## Table of band gap, formation energy and effective electron mass for crystals of three elements

This table gives band gap, formation energy and effective electron mass for 16 crystals of three elements, all values calculated with PBEsol in Quantum ESPRESSO.

| crystal | band gap (eV) | formation energy (eV/atom) | electron mass (mₑ) |
|---|---|---|---|
| Al5P4N (Imm2) | 0.4 | -0.64 | 0.41 |
| Al4P3N (P-43m) | 0.4 | -0.64 | 0.22 |
| Al6GaSb7 (I-4m2) | 0.9 | -0.12 | 0.13 |
| Sc3InN4 (C2/c) | 1.0 | -1.51 | 0.40 |
| SrMgTe2 (R-3m) | 1.6 | -1.25 | 0.36 |
| Ti3Si3N8 (P-6) | 1.9 | -1.28 | 1.15 |
| Na3LiTe2 (Pn-3m) | 2.2 | -0.89 | 0.22 |
| ScGa5N6 (R3) | 2.2 | -0.77 | 0.21 |
| ZrTiO4 (Pnc2) | 3.2 | -3.31 | 2.59 |
| SrZrO3 (P4mm) | 3.3 | -3.33 | 0.58 |
| LaAlO3 (cubic perovskite) | 3.5 | -3.42 | 0.51 |
| ScTaO4 (C2/m) | 3.6 | -3.27 | 0.93 |
| ZnSiO3 (Pnma) | 3.8 | -2.16 | 0.32 |
| Na3LiBr4 (Pm-3m) | 4.2 | -1.66 | 0.32 |
| BaCO3 (R3m) | 4.5 | -2.34 | 0.91 |
| Ba4Cl5F3 (P-43m) | 5.4 | -2.97 | 0.46 |

Of the crystals listed, ZrTiO4 has the largest effective electron mass (2.59 mₑ) and Al6GaSb7 the smallest effective electron mass (0.13 mₑ). A larger effective electron mass tends to go with a lower formation energy. The tendency does not hold for Ti3Si3N8 and Ba4Cl5F3: the effective electron mass of Ti3Si3N8 is larger (1.15 mₑ against 0.46 mₑ), while its formation energy is higher (-1.28 eV/atom against -2.97 eV/atom). The tendency likewise fails for Al5P4N and ZnSiO3, since Al5P4N combines the larger effective electron mass, 0.41 mₑ against 0.32 mₑ, with a higher formation energy, -0.64 eV/atom against -2.16 eV/atom. The 6 crystals that contain oxygen have a mean effective electron mass of 0.97 mₑ, the others one of 0.39 mₑ.